Computed elastic constant C13, Debye temperature, mean nearest-neighbour distance and elastic constant C11 for a set of crystals of space group P31m

Calculations with SevenNet-l3i5 in SevenNet 0.13.0 supply the elastic constant C13, Debye temperature, mean nearest-neighbour distance and elastic constant C11 of the 10 crystals of space group P31m gathered in the following table.

\begin{tabular}{lrrrr}
\hline
crystal & C13 (GPa) & elastic Debye temperature (K) & mean nearest-neighbour distance (Å) & C11 (GPa) \\
\hline
Tl3As5O9 & 3.1 & 83.7 & 1.923 & 5.50 \\
Rb3As5O9 & 6.2 & 155.6 & 1.977 & 22.80 \\
PtPb2 & 18.5 & 92.0 & 2.850 & 49.20 \\
Ga5InAs6 & 31.0 & 265.3 & 2.504 & 93.39 \\
Zn3Si2GeP6 & 37.5 & 327.1 & 2.277 & 87.80 \\
In6AsN5 & 70.6 & 304.4 & 2.230 & 153.80 \\
Si5SnC6 & 81.6 & 796.3 & 1.911 & 373.28 \\
Al6AsN5 & 93.1 & 688.2 & 1.957 & 272.78 \\
Sc6AsN5 & 94.8 & 375.7 & 2.139 & 152.73 \\
Al5GaN6 & 100.3 & 820.8 & 1.906 & 352.01 \\
\hline
\end{tabular}

Broadly, the elastic constant C11 and the Debye temperature move in the same direction: the higher the one, the higher the other, with some exceptions. One exception is PtPb2: its elastic constant C11 is higher than that of Rb3As5O9 (49.20 GPa against 22.80 GPa), yet its Debye temperature, 92.0 K, is lower than that of Rb3As5O9, 155.6 K. At the top of the range in elastic constant C11 stands Si5SnC6 with 373.28 GPa, while Tl3As5O9, with 5.50 GPa, sits at the bottom.